Minimum direct gaps of crystals of space group Pnma

Table 1 lists the minimum direct gaps of 8 crystals of space group Pnma, calculated at the AM05 level with VASP. Each structure had been relaxed with r2SCAN before the present calculations. From the formula alone, the mean atomic mass is fixed, so it is not a computed result.

```
crystal  minimum direct gap (eV)  mean atomic mass (u)
TlAgS                      0.398                 114.8
TaTlS3                     0.523                  96.3
Li3PO4                     6.114                  14.5
La2TiO5                    3.506                  50.7
TlAgSe                     0.580                 130.4
CaCO3                      4.746                  20.0
CaF2                       7.789                  26.0
TlAgTe                     0.635                 146.6
```

Across the table, mean atomic mass and minimum direct gap broadly move in opposite directions. One departure from this trend involves TlAgTe and TlAgS: although the mean atomic mass of TlAgTe is higher (146.6 u versus 114.8 u), its minimum direct gap, 0.635 eV, is larger than that of TlAgS, 0.398 eV.